# Crystals that contain molybdenum: Fermi velocity, density and mean nearest-neighbour distance

This table gives the Fermi velocity, density and mean nearest-neighbour distance of 9 crystals that contain molybdenum. The values come from PBEsol calculations run in VASP.

| crystal | structure | mean Fermi velocity (×10⁵ m/s) | density (g/cm³) | mean nearest-neighbour distance (Å) |
|---|---|---|---|---|
| TiMoH | Cm | 3.564 | 7.253 | 1.855 |
| CrMoN2 | P4/mmm | 3.782 | 7.870 | 2.089 |
| MoP | zinc blende | 2.649 | 5.471 | 2.321 |
| NbCo2Mo | P4mm | 2.931 | 9.593 | 2.490 |
| Al2Mo | P4/mmm | 4.285 | 4.431 | 2.646 |
| TiNbMo2 | P2/m | 3.896 | 8.705 | 2.701 |
| Ir3Mo | Cu3Au type | 4.679 | 19.578 | 2.722 |
| Re3Mo | P-6m2 | 4.072 | 18.361 | 2.726 |
| TaPt2Mo | Pmm2 | 5.113 | 17.999 | 2.752 |

The mean nearest-neighbour distance mostly rises with the density. Crystals with a higher density usually show a larger mean nearest-neighbour distance. CrMoN2 and Al2Mo go against this tendency. CrMoN2 has the higher density of the two (7.870 g/cm³ against 4.431 g/cm³). Yet its mean nearest-neighbour distance is smaller (2.089 Å against 2.646 Å). Another exception is the pair of Ir3Mo and TaPt2Mo. Ir3Mo has the higher density, with 19.578 g/cm³ against 17.999 g/cm³. Yet the mean nearest-neighbour distance of Ir3Mo is smaller, with 2.722 Å against 2.752 Å. Ir3Mo has the highest density, with 19.578 g/cm³. Al2Mo has the lowest, with 4.431 g/cm³.